# Ionisation energy, electron affinity and minimum direct gap for a set of films with (001) faces

For this exercise I calculated the ionisation energy, electron affinity and minimum direct gap of 15 films with (001) faces with PBEsol, running the unnamed code, and collected the results in the table below.

```
crystal           crystal structure                     film  ionisation energy (eV)  electron affinity (eV)  minimum direct gap (eV)
LiAlO2(001)                P4_12_12                   11.0 Å                   6.352                    2.49                    3.866
SiO2(001)                  P4_12_12                   15.8 Å                   8.075                    4.28                    3.827
LaScO3(001)                    Pnma                    8.5 Å                   5.710                    2.16                    3.596
TaGaO4(001)                    P2/c                    9.9 Å                   6.971                    4.09                    2.882
TiO2(001)                      Pnma                   13.5 Å                   6.641                    3.98                    2.794
YGaO3(001)                     C2/m                   18.1 Å                   6.693                    5.02                    1.670
ZrSeO(001)                    P2_13                   11.6 Å                   4.504                    3.08                    1.601
Na3SbSe4(001)                 I-43m                   11.1 Å                   5.719                    4.49                    1.225
Sr10N5Cl2F3(001)                  –  13 Å, Cl at the surface                   3.202                    1.99                    1.207
Bi2Se3(001)                    Pnma                   11.4 Å                   5.426                    4.34                    1.183
SiGe(001)                      C2/c         11.1 Å, H-capped                   4.794                    3.74                    1.054
Sr2NF(001)                    Fd-3m                    7.9 Å                   2.517                    1.60                    0.915
Si(001)                        Cmcm         19.0 Å, H-capped                   4.353                    3.92                    0.491
PtI2(001)                    P2_1/c                    6.8 Å                   5.516                    5.17                    0.418
Sn2PbTe3(001)                     –  10 Å, Sn at the surface                   4.332                    4.00                    0.329
```

Crystals with a higher ionisation energy mostly have a larger minimum direct gap as well. There are exceptions, such as PtI2(001) and Sr10N5Cl2F3(001): PtI2(001) has the higher ionisation energy (5.516 eV against 3.202 eV), yet its minimum direct gap is smaller (0.418 eV against 1.207 eV). TaGaO4(001) and LiAlO2(001) do not follow the tendency either: TaGaO4(001) has the higher ionisation energy (6.971 eV against 6.352 eV), yet its minimum direct gap is smaller (2.882 eV against 3.866 eV). With ionisation energy values of 5.710 eV and 5.719 eV, LaScO3(001) and Na3SbSe4(001) are hard to tell apart by ionisation energy. Their minimum direct gap separates them clearly, 3.596 eV against 1.225 eV. No crystal in the table has a minimum direct gap above that of LiAlO2(001) (3.866 eV) or below that of Sn2PbTe3(001) (0.329 eV). If I take only the 7 crystals that contain oxygen, the mean minimum direct gap is 2.891 eV. Without them it is 0.853 eV.